## Crystals that contain germanium: net spin moments per atom

Calculation setup: PBEsol, code FLEUR. The table gives net spin moments per atom for 13 crystals that contain germanium. All calculations use structures relaxed previously with r2SCAN. Unlike the other columns, mean atomic mass follows from the formula and was not calculated.

```
crystal              net moment per atom (μB)  mean atomic mass (u)
VPt4Ge (P-6m2)                          0.194                   151
Ni2Ru2SiGe (P4mm)                       0.245                    70
Mn3Cd2Re3Ge4 (Cmmm)                     0.734                   103
Co2ReGe (Heusler)                       0.742                    94
FeCoRuGe (F-43m)                        1.155                    72
FeCoRuGe (R-3m)                         1.173                    72
FeCoRuGe (P3m1)                         1.187                    72
MnCo2Ge (Heusler)                       1.251                    61
Fe2CoGe (F-43m)                         1.271                    61
MnPtGe (P4_2/mmc)                       1.366                   108
FeCo2Ge (Heusler)                       1.366                    62
Mn3Ge (Cu3Au type)                      1.770                    59
Mn3Ge (P6_3/mmc)                        2.166                    59
```

Of all entries, Mn3Ge (P6_3/mmc) has the largest net spin moment per atom, at 2.166 μB. VPt4Ge has the smallest, at 0.194 μB. There is an inverse tendency between net spin moment per atom and mean atomic mass. Where the net spin moment per atom is larger, the mean atomic mass is mostly lower. Compare MnPtGe with Ni2Ru2SiGe: net spin moment per atom 1.366 μB against 0.245 μB, so MnPtGe has the larger net spin moment per atom. Its mean atomic mass, 108 u, is still higher than the 70 u of Ni2Ru2SiGe.